Here we have 11 crystals that contain tin. Their formation energy and shear modulus were computed with r2SCAN, using GPAW 26.7.0. Unlike the other columns, the mean atomic mass needs no calculation, since the formula fixes it.

| crystal | structure | formation energy (eV/atom) | mean atomic mass (u) | shear modulus (GPa) |
|---|---|---|---|---|
| CdSnSb2 | I-42d | −0.089 | 118.66 | 20 |
| GeSn | NiAs type | 0.302 | 95.67 | 21 |
| KSnP | P6_3mc | −0.460 | 62.93 | 21 |
| CaSn3Se4 | Pm-3m | −0.885 | 89.01 | 30 |
| Cd2GeSnAsP3 | P1 | −0.174 | 73.00 | 33 |
| SnS | rock salt | −0.409 | 75.38 | 34 |
| GeSn | Pmma | 0.069 | 95.67 | 34 |
| GeSn | wurtzite | 0.043 | 95.67 | 35 |
| SiSn | zinc blende | 0.141 | 73.40 | 42 |
| ScAuSn | half-Heusler | −0.872 | 120.21 | 51 |
| Be2GeSnP4 | I-4 | −0.313 | 41.66 | 61 |

The highest shear modulus in the table belongs to Be2GeSnP4 (61 GPa), the lowest to CdSnSb2 (20 GPa). Knowing the mean atomic mass of a crystal here tells you little about its shear modulus. The mean atomic mass hardly separates CdSnSb2 (118.66 u) from ScAuSn (120.21 u), while the shear modulus does: 20 GPa for CdSnSb2, 51 GPa for ScAuSn.